## Grüneisen parameter and elastic constant C11 for crystals that contain caesium

Here we look at 14 crystals that contain caesium. Their Grüneisen parameter and elastic constant C11 were calculated with PBEsol, using Quantum ESPRESSO 7.5, and are collected in the table.

```
crystal                     Grüneisen parameter at 300 K  C11 (GPa)
CsI (CsCl type)                                    2.154       24.9
CsAu3Se2 (P-3m1)                                   0.939       28.9
Cs2HgO2 (I4/mmm)                                   1.525       29.4
Cs2PdC2 (P-3m1)                                    1.196       33.7
CsCl (rock salt)                                   1.632       34.2
CsLiSe (P4/nmm)                                    1.319       41.0
CsF (rock salt)                                    1.817       48.7
CsYTe2 (R-3m)                                      1.329       51.3
CsCaH3 (cubic perovskite)                          0.868       54.5
Cs2NaScF6 (Fm-3m)                                  1.649       62.2
Cs2NaYF6 (Fm-3m)                                   1.663       62.3
CsCdCl3 (cubic perovskite)                         1.650       64.2
CsLaS2 (R-3m)                                      1.323       74.0
CsCdF3 (cubic perovskite)                          1.197      110.8
```

The Grüneisen parameter ranges from 0.868 for CsCaH3 up to 2.154 for CsI. Comparing the Grüneisen parameter and the elastic constant C11 column, we find no clear trend between them. Look at Cs2PdC2 (Grüneisen parameter 1.196, elastic constant C11 33.7 GPa) and CsCdF3 (Grüneisen parameter 1.197, elastic constant C11 110.8 GPa): close in the one, clearly apart in the other.